The density, formation energy and mean nearest-neighbour distance tabulated here were calculated for 15 crystals of 5 elements. The calculations used MACE-MPA-0 and were run in MACE 0.3.16. The column for mean atomic mass follows from each formula alone and is independent of the calculations.

| crystal | density (g/cm³) | formation energy (eV/atom) | mean nearest-neighbour distance (Å) | mean atomic mass (u) |
|---|---|---|---|---|
| MnFeCo2Ni2Pt2 (P4/mmm) | 12.0 | −0.1323 | 2.5374 | 92.02 |
| CdAgAuSiS4 (I-4) | 5.3 | −0.3809 | 2.3110 | 71.70 |
| BaSrZrPbO6 (Pmmm) | 6.6 | −2.5843 | 2.2887 | 61.94 |
| BaZrSnPbO6 (Pmmm) | 7.3 | −2.4484 | 2.2599 | 65.05 |
| BaSrHfSnO6 (P4mm) | 7.1 | −2.9337 | 2.2314 | 61.81 |
| KSrZrNbO6 (P4/nmm) | 4.8 | −2.9734 | 2.2020 | 40.68 |
| AlGaIn2As2N2 (P2) | 5.6 | −0.1811 | 2.1600 | 63.03 |
| La2Y2Sc3AlO12 (P-4) | 5.4 | −3.5244 | 2.0769 | 40.47 |
| ZrTiSnPb3O9 (Pm) | 7.8 | −2.1955 | 2.0708 | 68.23 |
| Ba2NaCu2AgO4 (P-1) | 5.2 | −1.5034 | 2.0693 | 59.66 |
| Si2GeSnPbC3 (Pm) | 6.3 | 0.5429 | 2.0384 | 61.34 |
| LuScAlGaO6 (Cm) | 6.0 | −3.0784 | 1.9306 | 41.26 |
| Mg2Zn2SiGeO8 (Cm) | 4.3 | −2.2418 | 1.8273 | 29.15 |
| Al2B2AsPN2 (P3m1) | 3.6 | −0.6448 | 1.7918 | 26.19 |
| Na2AlGaSi4O12 (C2) | 3.5 | −2.7537 | 1.7366 | 22.35 |

The mean atomic mass and the density broadly rise together: entries whose mean atomic mass is higher mostly have a density that is higher too. One departure from the trend involves CdAgAuSiS4 and BaSrHfSnO6. The mean atomic mass is 71.70 u for CdAgAuSiS4 and 61.81 u for BaSrHfSnO6, whereas the density is 5.3 g/cm³ and 7.1 g/cm³ respectively, so the density of CdAgAuSiS4 is lower despite its higher mean atomic mass. Despite its heavier atoms, CdAgAuSiS4 is less dense than BaSrHfSnO6, since its volume per atom of 22.66 Å³ exceeds the 14.37 Å³ of BaSrHfSnO6 by enough to outweigh the difference in mass.